### Worked example: volume per atom and density of crystals that contain copper

The volume per atom and density of 10 crystals that contain copper were calculated with PBEsol+D3(BJ) in VASP, and the results are collected in the following table. The mean atomic mass in the table is not a result of the calculations but follows directly from the formula.

| crystal | structure | volume per atom (Å³) | mean atomic mass (u) | density (g/cm³) |
|---|---|---|---|---|
| CuTe | Pmmn | 19.93 | 95.57 | 8.0 |
| CuI | P4/nmm | 23.21 | 95.22 | 6.8 |
| CuI | Cmcm | 22.44 | 95.22 | 7.0 |
| YCu | CsCl type | 19.12 | 76.23 | 6.6 |
| CdCu3 | Cu3Au type | 12.67 | 75.76 | 9.9 |
| Cu2O | Pn-3m | 12.29 | 47.70 | 6.4 |
| CuO | P4_2/mmc | 10.47 | 39.77 | 6.3 |
| CuO | Cccm | 10.45 | 39.77 | 6.3 |
| Al2Cu | P4/mmm | 15.33 | 39.17 | 4.2 |
| Al2Cu | I4/mmm | 15.17 | 39.17 | 4.3 |

The volume per atom is largest for CuI (P4/nmm), at 23.21 Å³, and smallest for CuO (Cccm), at 10.45 Å³. The volume per atom and the mean atomic mass tend to rise together: where the volume per atom is larger, the mean atomic mass is usually higher too. A case that runs against it is Al2Cu (P4/mmm), whose volume per atom of 15.33 Å³ exceeds the 12.29 Å³ of Cu2O, while its mean atomic mass of 39.17 u is lower than the value for Cu2O, 47.70 u. Likewise, Al2Cu (I4/mmm) has a larger volume per atom than CuO (P4_2/mmc) (15.17 Å³ versus 10.47 Å³), but its mean atomic mass is lower, with 39.17 u for Al2Cu (I4/mmm) compared with 39.77 u for CuO (P4_2/mmc). The 3 crystals that contain oxygen have a mean volume per atom of 11.07 Å³, while the others average 18.27 Å³.